# Calculated density, effective hole mass, minimum direct gap and volume per atom for crystals that contain zirconium

Listed below are the density, effective hole mass, minimum direct gap and volume per atom of 6 crystals that contain zirconium. The values were calculated with VASP 6.6.1 at the r2SCAN level.

```
crystal	structure	density (g/cm³)	hole mass (mₑ)	minimum direct gap (eV)	volume per atom (Å³)
Li2ZrN2	P-3m1	4.4	0.5	2.79	10.12
BaSrZrTiO6	Pmmm	5.7	1.4	2.84	13.47
ZrWO5	Pm	6.2	1.9	1.34	13.69
CaZr2PbO6	Cmmm	6.4	0.5	3.43	13.74
ZrO2	rutile	5.3	1.9	4.10	12.88
Sr3ZrHfTiO9	Amm2	6.0	1.4	3.35	13.40
```

A broad positive correlation between density and volume per atom is observed, with a higher density mostly going together with a larger volume per atom. One counterexample is found in Sr3ZrHfTiO9, whose density is higher than that of BaSrZrTiO6 (6.0 g/cm³ against 5.7 g/cm³) while its volume per atom is smaller (13.40 Å³ against 13.47 Å³). The density is given by the mean atomic mass divided by the volume per atom. With the mass in u and the volume in Å³, multiplication by 1.6605 yields g/cm³. The volumes per atom range from 10.12 Å³ for Li2ZrN2 to 13.74 Å³ for CaZr2PbO6.